### Data on distance to the site's neighbours, substitution energy and change in volume per atom for silver-doped crystals

Using UPET at the PET-OMat-S level, we calculated the distance to the site's neighbours, substitution energy and change in volume per atom of 15 silver-doped crystals. The table summarizes the results.

```
crystal,crystal structure,defect,mean distance to neighbours (Å),substitution energy (eV),change in volume (%)
MgCdTe2,P-4m2,"Ag-doped, cell of 32 atoms",2.8055,1.740,-0.2
MgF2,rutile,"Ag-doped, +1.5% biaxial strain in the (001) plane, cell of 24 atoms",2.2321,7.627,3.2
AlCu,R-3m,"Ag-doped, cell of 32 atoms",2.7530,0.335,1.6
NbAl2Ru,I-4m2,"Ag-doped, cell of 32 atoms",2.8526,1.309,1.4
AlCoCu,half-Heusler,"Ag-doped, cell of 24 atoms",2.5509,0.854,2.6
MgZnO2,P-4m2,"Ag-doped, cell of 32 atoms",2.2537,6.093,1.9
Si3GeO8,C2,"Ag-doped, cell of 24 atoms",1.9888,11.115,2.0
Mg2ZnO3,P-3m1,"Ag-doped, cell of 24 atoms",2.2840,3.491,3.0
MgZn2O3,P3m1,"Ag-doped, cell of 48 atoms",2.2512,3.574,1.1
LaIrSi3,I4mm,"Ag-doped, cell of 25 atoms",2.5319,2.705,1.1
Ti2VPt,Heusler,"Ag-doped, cell of 32 atoms",2.7459,2.773,0.7
MgCu2GeTe4,I-42m,"Ag-doped, cell of 40 atoms",2.7706,0.029,1.1
AuPd,R-3m,"Ag-doped, cell of 32 atoms",2.8588,-0.027,-0.1
Cu,fcc,"Ag-doped, cell of 27 atoms",2.6144,0.461,2.0
MnGa2Se4,I-4,"Ag-doped, cell of 35 atoms",2.6612,0.748,0.4
```

A larger distance to the site's neighbours mostly goes with a lower substitution energy. The trend does not hold for Ag-doped MgCdTe2 and Ag-doped Cu. Although the distance to the site's neighbours of Ag-doped MgCdTe2 is larger (2.8055 Å versus 2.6144 Å), its substitution energy, 1.740 eV, is higher than that of Ag-doped Cu, 0.461 eV. The mean distance to the site's neighbours is 2.1944 Å among the 4 crystals that contain oxygen and 2.6706 Å among the others. All defects are neutral, and their energies refer to atoms exchanged with the pure elements.